For 10 crystals with the zinc-blende structure, we calculated the volume per atom, density and formation energy using PET-MAD-S 1.6 as implemented in UPET 0.3.1, and the results are collected here. The mean atomic mass comes from the formula alone and needs no calculation.

```
crystal  mean atomic mass (u)  volume per atom (Å³)  density (g/cm³)  formation energy (eV/atom)
ZrSi                    59.65                  27.4              3.6                      0.4297
BiTe                   168.29                  47.5              5.9                      0.3109
SnP                     74.84                  29.7              4.2                      0.2695
GeTe                   100.11                  37.9              4.4                      0.2274
InTe                   121.21                  41.4              4.9                     −0.1843
TaC                     96.48                  14.0             11.5                     −0.2389
InSb                   118.29                  35.0              5.6                     −0.2399
CuBr                    71.72                  22.5              5.3                     −0.4233
TaN                     97.48                  13.2             12.2                     −0.8348
NaF                     20.99                  16.3              2.1                     −2.8303
```

Crystals with a higher mean atomic mass tend to have a larger volume per atom as well. The trend does not hold for TaN and ZrSi. Although TaN has the higher mean atomic mass (97.48 u versus 59.65 u), its volume per atom of 13.2 Å³ is smaller than the 27.4 Å³ of ZrSi. At the two ends of the volume per atom range sit BiTe, with 47.5 Å³, and TaN, with 13.2 Å³. For the 3 crystals that contain tellurium, the volume per atom averages 42.3 Å³. The other crystals average 22.6 Å³.